# Data for crystals of space group P3m1 that contain tin: lattice parameter a, density and density of states near the Fermi level

The following table contains calculated values of the lattice parameter a, density and density of states near the Fermi level for 6 crystals of space group P3m1 that contain tin. The calculations were carried out in SIESTA 5.4.2 with WC. It should be noted that the mean atomic mass is taken from the formula rather than from the calculations.

| crystal | a (Å) | mean atomic mass (u) | density (g/cm³) | DOS within 0.2 eV of the Fermi level (states/eV per atom) |
|---|---|---|---|---|
| Ge5Sn | 4.156 | 80.31 | 5.24 | 0.052 |
| Si7Sn | 3.932 | 39.41 | 2.99 | 0.098 |
| Sn2SeS | 4.028 | 87.11 | 5.41 | 0.115 |
| NiAuSnSb | 4.126 | 124.03 | 10.45 | 0.440 |
| NiAuPdSn | 4.000 | 120.20 | 11.17 | 0.507 |
| NiCuSn | 3.636 | 80.32 | 8.23 | 0.545 |

- As a rule, the crystals with the higher density of states near the Fermi level are also those with the higher density.
- This does not hold for Si7Sn and Ge5Sn. The density of states near the Fermi level of Si7Sn is higher (0.098 states/eV per atom against 0.052 states/eV per atom), but its density is lower (2.99 g/cm³ against 5.24 g/cm³).
- For the 3 crystals that contain nickel, the mean density of states near the Fermi level is 0.497 states/eV per atom. For the remaining crystals it is 0.088 states/eV per atom.
- The density of states near the Fermi level ranges from 0.052 states/eV per atom for Ge5Sn to 0.545 states/eV per atom for NiCuSn.